This update covers 8 point defects in crystals that contain selenium, with the change in volume per atom and distance to the site's neighbours of each calculated with PBEsol+D3(BJ) in SIESTA 5.4.2.

```
crystal      crystal structure                                             defect  change in volume (%)  mean distance to neighbours (Å)
Mg2Cd2SeS3                Pmm2                                           12.5% Bi                 2.000                            2.768
Zn8SeS7                   P3m1                                           12.5% Li                 0.618                            2.407
Mg4Te3Se                 P-4m2                         Cl-doped, cell of 32 atoms                 0.528                            2.628
GaInTeSe                   R3m  14.3% I, −1.5% biaxial strain in the (0001) plane                 0.220                            2.820
GaInSe2                 Pmn2_1                                           12.5% Pb                 0.093                            2.855
BiSe                     P-3m1                                            4.17% S                -0.491                            2.993
Hg2TeSe                    R3m                         Al-doped, cell of 28 atoms                -0.916                            2.579
Zn5HgTe4Se2               P3m1                                             25% Sb                -1.404                            2.625
```

Mg2Cd2SeS3 with 12.5% Bi comes out on top for change in volume per atom with 2.000 %, while Zn5HgTe4Se2 with 25% Sb sits at the bottom with -1.404 %. As far as this table goes, the distance to the site's neighbours and the change in volume per atom look unrelated. The distance to the site's neighbours barely separates Cl-doped Mg4Te3Se from Zn5HgTe4Se2 with 25% Sb, at 2.628 Å and 2.625 Å, while the change in volume per atom does, at 0.528 % and -1.404 %.